Each row of the table is one of 11 crystals that contain germanium, with its formation energy, density of states near the Fermi level, density and volume per atom as obtained from r2SCAN calculations in VASP.

```
crystal     structure  formation energy (eV/atom)  DOS within 0.2 eV of the Fermi level (states/eV per atom)  density (g/cm³)  volume per atom (Å³)
TiGe            P2_13                       -0.47                                                       0.90             6.14                 16.30
CaGe2          I4/mmm                       -0.20                                                       0.45             4.10                 25.05
ThPd2Ge2       I4/mmm                       -0.85                                                       0.42            10.34                 18.95
LaCu2Ge2       I4/mmm                       -0.61                                                       0.28             7.56                 18.07
Cu2AgGe            Pm                        0.11                                                       0.26             8.98                 14.22
BaRh2Ge2       I4/mmm                       -0.83                                                       0.24             7.59                 21.38
GeSnP2          I-42d                        0.18                                                       0.21             4.63                 22.72
CoW2Si3Ge3       I4mm                        0.03                                                       0.18             9.81                 13.71
Si2GePb5           Cm                        0.33                                                       0.16             7.27                 33.24
GeSn7              Cm                        0.04                                                       0.05             5.57                 33.66
Si8GeC            R3m                        0.20                                                       0.04             2.79                 18.39
```

Looking at the density of states near the Fermi level column, TiGe comes out on top with 0.90 states/eV per atom and Si8GeC at the bottom with 0.04 states/eV per atom. In this table, a higher formation energy mostly goes along with a lower density of states near the Fermi level. One exception is CaGe2 compared with BaRh2Ge2: its formation energy is higher, -0.20 eV/atom against -0.83 eV/atom, but its density of states near the Fermi level of 0.45 states/eV per atom is higher than the 0.24 states/eV per atom of BaRh2Ge2. Taken together, the 3 crystals in the table that contain silicon have a mean density of states near the Fermi level of 0.13 states/eV per atom. For the other crystals, the mean is 0.35 states/eV per atom.